For 15 crystals of two elements, the table lists minimum direct gaps. These are calculated values, obtained with LDA in CP2K. The structures had already been relaxed with r2SCAN before any of these calculations. I worked out the mean atomic mass from each formula, so it isn't a product of the calculations.

```
crystal     structure  minimum direct gap (eV)  mean atomic mass (u)
SiC          wurtzite                     3.93                    20
Al2O3            Ia-3                     5.49                    20
Al2O3             R3m                     4.20                    20
V2O5             Pmmn                     1.89                    26
MgS            P6_3mc                     3.03                    28
Si13Ge             Cm                     0.74                    31
Mg2Ge    antifluorite                     0.85                    40
ZrO2         I4_1/amd                     3.98                    41
Y2O3             Ia-3                     4.03                    45
Si3Ge2           Imm2                     0.39                    46
ZnS            P6_3mc                     1.88                    49
In2O3            Ia-3                     0.93                    56
CdS              P3m1                     0.78                    72
GaAs         wurtzite                     0.24                    72
Ga7Te10           R32                     0.78                   104
```

The table suggests that the minimum direct gap tends to be smaller in crystals whose mean atomic mass is higher, at least as a rule. Take ZnS and Si13Ge, which do not fit: the mean atomic mass of ZnS is higher (49 u, against 31 u for Si13Ge), whilst its minimum direct gap is larger (1.88 eV, against 0.74 eV). Averaged over the 6 crystals that contain oxygen, the minimum direct gap is 3.42 eV. For the others it is 1.40 eV. Al2O3 (Ia-3) has the largest minimum direct gap in the table, at 5.49 eV, and GaAs the smallest, at 0.24 eV.